**Crystals that contain germanium: densities**

I ran PBE calculations in the unnamed plane-wave code for 9 crystals that contain germanium, and the table collects the resulting densities. No calculation lies behind the mean atomic mass. The formula fixes it.

```json
[
  {"crystal": "Ge2As3 (P6/mmm)", "mean atomic mass (u)": 74, "density (g/cm³)": 4.21},
  {"crystal": "Si2Ge (P-6m2)", "mean atomic mass (u)": 43, "density (g/cm³)": 4.39},
  {"crystal": "TiGeSe4 (P-3m1)", "mean atomic mass (u)": 73, "density (g/cm³)": 4.79},
  {"crystal": "Ge7I (R-3m)", "mean atomic mass (u)": 79, "density (g/cm³)": 5.10},
  {"crystal": "GaGe2 (I4/mmm)", "mean atomic mass (u)": 72, "density (g/cm³)": 5.51},
  {"crystal": "GeSn3O4 (I4mm)", "mean atomic mass (u)": 62, "density (g/cm³)": 5.67},
  {"crystal": "TiPd3Ge (Pm-3m)", "mean atomic mass (u)": 88, "density (g/cm³)": 7.13},
  {"crystal": "PtGe5 (P4/mmm)", "mean atomic mass (u)": 93, "density (g/cm³)": 7.60},
  {"crystal": "IrRu3Ge (P6/mmm)", "mean atomic mass (u)": 114, "density (g/cm³)": 9.40}
]
```

IrRu3Ge has the highest density here (9.40 g/cm³), while Ge2As3 sits at the other end with 4.21 g/cm³. Crystals with a higher density mostly turn out to have a higher mean atomic mass as well. GeSn3O4 and Ge2As3 break the pattern. With 5.67 g/cm³, GeSn3O4 has the higher density (against 4.21 g/cm³ for Ge2As3), while its mean atomic mass of 62 u is lower than the 74 u of Ge2As3. Why is Ge2As3 less dense than GeSn3O4 when its atoms weigh more? They are spread out more, at 29.2 Å³ per atom compared with 18.0 Å³. Density is simply the mean atomic mass divided by the volume per atom, and here the volume wins.